### Table of density and volume per atom for crystals that contain tin

Calculations with PBEsol in GPAW gave the density and volume per atom of the 8 crystals that contain tin listed here. The mean atomic mass listed for each crystal followed from its formula and was not computed.

| crystal | density (g/cm³) | mean atomic mass (u) | volume per atom (Å³) |
|---|---|---|---|
| CuAgSn2 (P3m1) | 8.434 | 102 | 20.124 |
| Ti4PdPt3Sn4 (P-43m) | 9.713 | 113 | 19.347 |
| Cu3Au2Sn (C2) | 12.839 | 117 | 15.160 |
| Ti4PdPt3Si3Sn (R3m) | 8.707 | 91 | 17.262 |
| Zn2Sn2SbP3 (C2) | 5.009 | 73 | 24.154 |
| CoAu2Sn (P-6m2) | 12.264 | 143 | 19.348 |
| Si7Sn5 (Cm) | 4.290 | 66 | 25.486 |
| BaSnTeS (Pmm2) | 5.196 | 104 | 33.215 |

BaSnTeS showed the largest volume per atom in the table (33.215 Å³), while the smallest volume per atom, 15.160 Å³, was found for Cu3Au2Sn. The crystals with the higher density generally had the smaller volume per atom. Compared with Ti4PdPt3Si3Sn, CoAu2Sn had a higher density, 12.264 g/cm³ against 8.707 g/cm³, but a larger volume per atom, 19.348 Å³ against 17.262 Å³, contrary to the tendency. The mean atomic mass was 143 u for CoAu2Sn and 91 u for Ti4PdPt3Si3Sn. This difference accounted for CoAu2Sn being the denser crystal despite its larger volume per atom.